Crystals of space group Cm: density, mean nearest-neighbour distance, Fermi velocity and density of states near the Fermi level

For 7 crystals of space group Cm, the table gives the density, mean nearest-neighbour distance, Fermi velocity and density of states near the Fermi level as PBEsol calculations in GPAW yield them.

| crystal | density (g/cm³) | mean nearest-neighbour distance (Å) | mean Fermi velocity (×10⁵ m/s) | DOS within 0.2 eV of the Fermi level (states/eV per atom) |
|---|---|---|---|---|
| CoNiRu2 | 11.14 | 2.5193 | 3.12 | 1.3 |
| CoNiCu2 | 9.30 | 2.4249 | 2.63 | 0.9 |
| TiMoH | 7.25 | 1.8554 | 3.52 | 0.7 |
| TaVH | 11.64 | 1.8285 | 4.44 | 0.6 |
| GaGeSn2 | 7.06 | 2.7285 | 9.38 | 0.4 |
| InAlSb2 | 6.49 | 2.8330 | 9.22 | 0.4 |
| MgIn2As | 5.75 | 2.7426 | 7.49 | 0.2 |

The density of states near the Fermi level ranges from 0.2 states/eV per atom for MgIn2As to 1.3 states/eV per atom for CoNiRu2. Crystals with a higher density of states near the Fermi level tend to have a lower Fermi velocity. One exception involves GaGeSn2 and MgIn2As. Although GaGeSn2 has the higher density of states near the Fermi level, with 0.4 states/eV per atom against 0.2 states/eV per atom, its Fermi velocity of 9.38 ×10⁵ m/s is higher than that of MgIn2As, 7.49 ×10⁵ m/s.